The table below lists the calculated lattice parameter a, band gap and density of 16 crystals of space group R-3m that contain sulfur. All values were obtained with optB88-vdW in CP2K 2026.2.

| crystal | a (Å) | band gap (eV) | density (g/cm³) |
|---|---|---|---|
| LiAlS2 | 3.506 | 2.567 | 2.54 |
| RbLaS2 | 4.309 | 2.414 | 3.91 |
| CsLaS2 | 4.336 | 2.372 | 4.28 |
| CsYS2 | 4.080 | 2.252 | 4.13 |
| CsLuS2 | 4.001 | 2.227 | 5.59 |
| LaTlS2 | 4.282 | 1.903 | 5.72 |
| KBiS2 | 4.178 | 1.433 | 4.65 |
| RbBiS2 | 4.216 | 1.336 | 5.03 |
| CsBiS2 | 4.253 | 1.198 | 5.39 |
| LuTlS2 | 3.921 | 1.124 | 7.29 |
| SnS2 | 3.752 | 0.937 | 4.27 |
| Bi2S3 | 4.099 | 0.534 | 6.34 |
| Sb2S3 | 3.985 | 0.234 | 4.48 |
| NbGaS4 | 4.338 | 0.000 | 4.09 |
| NbInS4 | 4.378 | 0.000 | 4.49 |
| TaS2 | 3.375 | 0.000 | 6.90 |

The density does not follow the lattice parameter a in any evident way for this set of crystals. Each step down the group in the series KBiS2 4.178 Å, RbBiS2 4.216 Å, CsBiS2 4.253 Å brings a higher value of the lattice parameter a. Among the entries, 3 contain lanthanum. Their mean lattice parameter a is 4.309 Å, compared with 4.006 Å for the rest.